Calculated Fermi velocity and maximum atomic spin moment for crystals of two elements

Calculated Fermi velocity and maximum atomic spin moment for 7 crystals of two elements (vdW-DF-C09, SIESTA). All crystal structures had first been relaxed with PBEsol.

```
crystal   structure  mean Fermi velocity (×10⁵ m/s)  max. spin moment of an atom (μB)
AlRu3         Fm-3m                            2.12                               0.8
Co3Au    Cu3Au type                            3.31                               1.6
NiAu           C2/m                            2.23                               0.4
NiCu      CsCl type                            2.07                               0.2
CoPt        WC type                            3.62                               1.9
CoCu      CsCl type                            3.21                               1.4
CoAg3          Cmmm                            3.83                               1.7
```

The highest Fermi velocity in the table is that of CoAg3 (3.83 ×10⁵ m/s), the lowest that of NiCu (2.07 ×10⁵ m/s). Where the Fermi velocity is higher, the maximum atomic spin moment tends to be larger as well. NiAu goes against this: its Fermi velocity is higher than that of AlRu3 (2.23 ×10⁵ m/s against 2.12 ×10⁵ m/s), yet its maximum atomic spin moment of 0.4 μB is smaller than the 0.8 μB of AlRu3. Averaged over the 4 crystals that contain cobalt, the Fermi velocity is 3.49 ×10⁵ m/s. The remaining crystals average 2.14 ×10⁵ m/s.